### Results for point defects in crystals that contain zinc, outward shift of the neighbours and maximum shift of a host atom

Below you'll find outward shift of the neighbours and maximum shift of a host atom of 10 point defects in crystals that contain zinc, as calculated with PBEsol in VASP.

| crystal | crystal structure | defect | mean outward shift of neighbours (Å) | max. shift of a host atom (Å) |
|---|---|---|---|---|
| ZnFe5O8 | F-43m | Fe vacancy (4-fold site), cell of 27 atoms | 0.3 | 0.32 |
| MgZnO2 | Cm | Mg vacancy (site 2 of 3), cell of 35 atoms | 0.2 | 0.34 |
| ZnCdRh4O8 | F-43m | Rh vacancy, cell of 27 atoms | 0.2 | 0.27 |
| MgZnW2O8 | P2 | W vacancy (site 2 of 2), cell of 23 atoms | 0.2 | 0.29 |
| Mg4ZnO5 | I4/m | Mg vacancy, cell of 39 atoms | 0.1 | 0.21 |
| ZnSiO3 | C2/m | Zn vacancy, cell of 29 atoms | 0.1 | 0.26 |
| BaZn2As2 | I4/mmm | As-on-Zn antisite, cell of 25 atoms | 0.1 | 0.08 |
| Zn11Ir2 | I-43m | Zn-on-Ir antisite, cell of 26 atoms | 0.0 | 0.11 |
| Na2ZnFeAs2 | P-4m2 | Fe-on-As antisite, cell of 24 atoms | 0.0 | 0.11 |
| MgZn2O3 | P3m1 | O vacancy (site 2 of 6), cell of 35 atoms | -0.1 | 0.19 |

Of all entries, the Mg vacancy in MgZnO2 shows the largest maximum shift of a host atom, 0.34 Å, and the As-on-Zn antisite in BaZn2As2 the smallest, 0.08 Å. By and large, the maximum shift of a host atom is larger for crystals whose outward shift of the neighbours is larger. An exception shows up with the As-on-Zn antisite in BaZn2As2, whose outward shift of the neighbours of 0.1 Å is larger than that of the O vacancy in MgZn2O3 (-0.1 Å). Its maximum shift of a host atom, 0.08 Å, is nonetheless smaller than the 0.19 Å of the O vacancy in MgZn2O3. Averaged over the 7 crystals that contain oxygen, the maximum shift of a host atom is 0.27 Å, compared with 0.10 Å for the rest.